Consider 12 crystals of three elements. For each of them, net spin moment per atom and Fermi velocity were calculated with r2SCAN, using VASP 6.6.1, and the results are collected in the table. Before these calculations, all structures were relaxed with a different method, PBE.

```
crystal,net moment per atom (μB),mean Fermi velocity (×10⁵ m/s)
MnFeTe2 (P-3m1),1.3,4.094
Cr2AsP (P-6m2),1.4,4.476
NiCuIr (P3m1),0.3,3.888
ErPtBi (half-Heusler),1.0,1.219
NiMoSi (half-Heusler),0.6,1.764
MnAl2Ag (P4/mmm),0.7,5.858
AlCo2Ir (P4/mmm),0.9,4.200
FeCo2Ni (P4/mmm),1.8,2.729
Fe2CoPt (P2/m),2.0,3.299
CoAg2Sn (Heusler),0.5,2.055
Co2AgRh (P3m1),1.1,4.005
CoNiPt2 (Pmm2),0.9,3.426
```

Reading down the column, Fe2CoPt has the largest net spin moment per atom, 2.0 μB, and NiCuIr the smallest, 0.3 μB. For this set, knowing Fermi velocity tells us little about net spin moment per atom.